For 12 point defects in crystals that contain nitrogen, the maximum shift of a host atom, defect formation energy and outward shift of the neighbours were determined by calculation. The method was PET-OMat-S and the code was UPET.

| crystal | crystal structure | defect | max. shift of a host atom (Å) | defect formation energy (eV) | mean outward shift of neighbours (Å) |
|---|---|---|---|---|---|
| Sc3In2N5 | R-3m | N vacancy (next to 6 In), cell of 29 atoms | 0.023 | 1.249 | -0.004 |
| Al2Ga4InN7 | R3m | Ga-on-Al antisite (site 1 of 2), cell of 42 atoms | 0.058 | 1.756 | 0.057 |
| LaIn2N3 | P-3m1 | In-on-La antisite, cell of 24 atoms | 0.080 | 3.198 | -0.072 |
| GaIn2N3 | P3m1 | N vacancy (site 5 of 6), cell of 35 atoms | 0.115 | 0.910 | -0.079 |
| Mg3BN3 | P4/mmm | Mg vacancy (4-fold site), cell of 55 atoms | 0.131 | 4.105 | 0.095 |
| GaAlN2 | P3m1 | Ga vacancy (site 2 of 2), cell of 31 atoms | 0.174 | 6.862 | 0.171 |
| ZrWN2 | P-6m2 | Zr vacancy, cell of 31 atoms | 0.186 | 2.784 | -0.102 |
| Al2PN | R3m | P-on-Al antisite (4-fold site), cell of 28 atoms | 0.232 | 1.583 | -0.232 |
| MgGeN2 | Pna2_1 | Mg vacancy, cell of 31 atoms | 0.240 | 6.255 | 0.163 |
| AlBN2 | Cm | B vacancy (site 1 of 2), cell of 31 atoms | 0.321 | 7.637 | 0.224 |
| Al5InN6 | R3 | Al vacancy (site 1 of 3), cell of 23 atoms | 0.391 | 8.899 | 0.302 |
| Al4Ga2PN5 | P3m1 | Al vacancy (site 3 of 4), cell of 35 atoms | 0.560 | 6.990 | 0.372 |

A higher defect formation energy is, for the most part, accompanied by a larger outward shift of the neighbours. One exception is the Zr vacancy in ZrWN2 relative to the N vacancy in Sc3In2N5. The defect formation energy is 2.784 eV for the Zr vacancy in ZrWN2 and 1.249 eV for the N vacancy in Sc3In2N5, but the outward shift of the neighbours of the Zr vacancy in ZrWN2, -0.102 Å, is smaller than the -0.004 Å of the N vacancy in Sc3In2N5. Values of the defect formation energy range from 0.910 eV for the N vacancy in GaIn2N3 to 8.899 eV for the Al vacancy in Al5InN6.

Defect energies are given for neutral defects, taking the pure elements as the reservoirs for exchanged atoms.